This screening covers 8 crystals of space group R-3m that contain aluminium. For each crystal, the density, formation energy and mean nearest-neighbour distance were computed at the PBE level using GPAW 26.7.0.

| crystal | density (g/cm³) | formation energy (eV/atom) | mean nearest-neighbour distance (Å) |
|---|---|---|---|
| AlAu | 10.6 | -0.303 | 2.715 |
| Al2Cu5Rh | 7.6 | -0.228 | 2.499 |
| ZnAl | 4.8 | 0.014 | 2.773 |
| Al4NiRu | 4.6 | -0.368 | 2.488 |
| AlCuF4 | 4.2 | -2.272 | 1.998 |
| BaSr4Al9 | 3.3 | -0.261 | 2.995 |
| Sr5Al9 | 3.2 | -0.258 | 2.980 |
| Al4C | 2.0 | 0.336 | 2.103 |

The mean nearest-neighbour distance of BaSr4Al9 is the largest in this set, at 2.995 Å. At the other end, AlCuF4 has a mean nearest-neighbour distance of 1.998 Å. Knowing the mean nearest-neighbour distance of a crystal in this table does not help predict its formation energy.